Calculated electron affinity, minimum direct gap and ionisation energy of films that contain silicon

Below are 10 films that contain silicon with their electron affinity, minimum direct gap and ionisation energy, all calculated with PBEsol using GPAW. Before these calculations, the crystal structures were relaxed with r2SCAN.

```
crystal	crystal structure	film	electron affinity (eV)	minimum direct gap (eV)	ionisation energy (eV)
Si3Sn(010)	Fmm2	14.5 Å, H-capped	3.9	0.58	4.4
HfSiC2(11-20)	R3m	6.6 Å	3.1	0.80	3.8
Si2Sn(100)	I-4m2	6.1 Å, H-capped	3.5	1.00	4.5
BeSiAs2(110)	I-42d	15.1 Å	4.6	1.06	5.1
Si5Sn(11-20)	P3m1	4.0 Å, H-capped	2.9	2.08	5.0
SiC(10-10)	wurtzite	16.0 Å, H-capped	2.3	2.82	4.8
Si2N2O(010)	Cmc2_1	5.5 Å	3.2	2.99	6.1
SiGeO4(010)	Pc	21.2 Å	4.5	3.23	7.7
MgSiO3(001)	C2/c	4.9 Å	2.4	3.32	5.7
SiO2(100)	rutile	10.5 Å	3.7	4.67	8.4
```

Crystals with a larger minimum direct gap mostly have a higher ionisation energy. SiC(10-10) and BeSiAs2(110) go against it. Although the minimum direct gap of SiC(10-10) (2.82 eV) is larger than that of BeSiAs2(110) (1.06 eV), its ionisation energy (4.8 eV) is lower than the 5.1 eV of BeSiAs2(110).

Those that contain oxygen, 4 in all, average 7.0 eV in ionisation energy. The remaining crystals average 4.6 eV. The ionisation energy ranges from 3.8 eV for HfSiC2(11-20) to 8.4 eV for SiO2(100).